## Calculated distance to the site's neighbours, density of states near the Fermi level and change in volume per atom for lithium-doped crystals

The data cover 11 lithium-doped crystals. For each one the table gives the distance to the site's neighbours, density of states near the Fermi level and change in volume per atom. We calculated them with PBEsol, using VASP.

| crystal | crystal structure | defect | mean distance to neighbours (Å) | DOS within 0.4 eV of the Fermi level (states/eV per atom) | change in volume (%) |
|---|---|---|---|---|---|
| Zn2C | rutile | Li-doped, cell of 24 atoms | 2.1929 | 0.147 | −0.17 |
| ZnCu | CsCl type | Li-doped, cell of 32 atoms | 2.5296 | 0.259 | −0.13 |
| Mg3InAg4 | R-3m | Li-doped, cell of 32 atoms | 3.0377 | 0.263 | 0.14 |
| Cu4Pd | P4_2/m | Li-doped, cell of 40 atoms | 2.5946 | 0.315 | −0.04 |
| AlAg | P3m1 | Li-doped, cell of 32 atoms | 2.8639 | 0.317 | −0.42 |
| Cr2AgTe4 | spinel | Li-doped, cell of 28 atoms | 2.6491 | 0.335 | −0.33 |
| Na4MgAu | I422 | Li-doped, cell of 24 atoms | 2.7004 | 0.389 | −1.23 |
| Al2CuPt2 | P3m1 | Li-doped, cell of 30 atoms | 2.5990 | 0.398 | −0.62 |
| Cr2CuS4 | spinel | Li-doped, cell of 28 atoms | 2.2899 | 0.444 | 1.08 |
| TiAl4Cu | Cmmm | Li-doped, cell of 24 atoms | 2.6396 | 0.497 | 1.03 |
| Cu3Ag2Se4 | P-43m | Li-doped, cell of 36 atoms | 2.3386 | 0.629 | −1.69 |

In this table, the change in volume per atom says little about the density of states near the Fermi level. The highest density of states near the Fermi level belongs to Li-doped Cu3Ag2Se4 (0.629 states/eV per atom). The lowest density of states near the Fermi level belongs to Li-doped Zn2C (0.147 states/eV per atom).